All values in the following table come from PET-OMat-S calculations in UPET 0.3.1 and give the mean nearest-neighbour distance and transverse speed of sound of 16 crystals that contain gallium.

\begin{tabular}{lrrr}
\hline
crystal & structure & mean nearest-neighbour distance (Å) & transverse speed of sound (km/s) \\
\hline
Al3Ga5C6 & Pm & 2.0011 & 4.5 \\
Ga2In3As3P2 & Imm2 & 2.5034 & 2.5 \\
Ga2In3As4P & R3m & 2.5427 & 2.4 \\
AlGa3In2N6 & Pm & 1.9780 & 3.8 \\
GaIn4SbAs4 & Imm2 & 2.6254 & 2.2 \\
YScAlGaN4 & Pm & 1.9882 & 3.2 \\
GaCu6Bi & Pmm2 & 2.5717 & 1.5 \\
Ga2SbAs & P-4m2 & 2.5655 & 2.5 \\
Ga2CoTe4 & P-42m & 2.6141 & 1.6 \\
Hf4GaN3 & P6\_3/mmc & 2.3310 & 3.1 \\
Ga2MoB2 & Imm2 & 2.0396 & 2.7 \\
MnGa2Fe & P4/mmm & 2.6247 & 2.5 \\
Ga3SbAs2 & I-4m2 & 2.5410 & 2.5 \\
Al2Ga2AsP3 & Fmm2 & 2.3939 & 3.6 \\
AlGa3P2N2 & P3m1 & 2.0708 & 3.7 \\
AlGa6Sb4As3 & R3m & 2.5629 & 2.5 \\
\hline
\end{tabular}

As a rule of thumb for this table, a larger mean nearest-neighbour distance goes along with a lower transverse speed of sound, though not in every case. MnGa2Fe and Ga2In3As4P break the pattern: MnGa2Fe has the larger mean nearest-neighbour distance of the two (2.6247 Å versus 2.5427 Å), and still its transverse speed of sound (2.5 km/s) is higher than that of Ga2In3As4P (2.4 km/s).